# Calculated values of minimum direct gap and volume per atom: crystals that contain indium

The table lists the minimum direct gap and volume per atom of 7 crystals that contain indium, calculated with r2SCAN+D4 in VASP. The mean atomic mass column is derived from the formula, not from the calculations.

| crystal | minimum direct gap (eV) | volume per atom (Å³) | mean atomic mass (u) |
|---|---|---|---|
| In2Se2S (P3m1) | 0.95 | 24.954 | 83.93 |
| Al5InAs5P (Cm) | 1.86 | 23.036 | 54.61 |
| InTe (R3m) | 0.76 | 36.300 | 121.21 |
| InAs (wurtzite) | 0.19 | 28.204 | 94.87 |
| Ga2InAs3 (P6_3mc) | 0.35 | 24.352 | 79.84 |
| AgInTe2 (I-42d) | 0.56 | 33.605 | 119.47 |
| AlInAs2 (P-4m2) | 1.26 | 25.221 | 72.91 |

Of the crystals listed, InTe has the largest volume per atom (36.300 Å³) and Al5InAs5P the smallest (23.036 Å³). On the whole, the volume per atom tends to be larger where the mean atomic mass is higher. Compare In2Se2S and AlInAs2: the mean atomic mass is higher for In2Se2S (83.93 u as opposed to 72.91 u), yet the volume per atom of In2Se2S is smaller, at 24.954 Å³ against 25.221 Å³. Among the 4 crystals that contain arsenic, the volume per atom averages 25.203 Å³. Among the remaining crystals it averages 31.620 Å³.